Calculated elastic constant C44, bulk modulus and elastic constant C33 of crystals that contain lithium

For 14 crystals that contain lithium, the elastic constant C44, bulk modulus and elastic constant C33 were calculated with PBE in the unnamed code. The results follow.

```
crystal    structure  C44 (GPa)  bulk modulus (GPa)  C33 (GPa)
Li2TaVO6         R-3        109              149.25      281.8
Li2TaNbO6       P4/m         67              146.77      466.1
LiTaO3           R3c         81              120.51      256.3
SrLiN       P4_2/mmc         24               54.26      107.2
Li2MnF6     P4_2/mnm         26               48.55      100.0
LiSbS3           R3c         25               44.03       83.0
Li4CdP2         R-3m          6               33.63       98.5
CaLiY6         P-6m2          9               31.21       60.2
LiBiTe2         R-3m         16               30.07       44.8
Na4LiH5       I4/mmm         24               24.50       46.7
Na3LiI4         R-3m         10               16.18       28.1
Li6WSiS8       P-42m          2                9.84       19.9
Li6WGeS8       P-42m          2                9.49       19.5
Li6WSnS8       P-42m          2                9.20       20.3
```

Where the elastic constant C44 is higher, the bulk modulus is mostly higher too. Compare Na4LiH5 and Li4CdP2. The elastic constant C44 is higher for Na4LiH5 (24 GPa) than for Li4CdP2 (6 GPa), while the bulk modulus is lower for Na4LiH5 (24.50 GPa) than for Li4CdP2 (33.63 GPa). Crystals that contain oxygen, 3 in number, show a mean elastic constant C44 of 86 GPa, while the others show 13 GPa.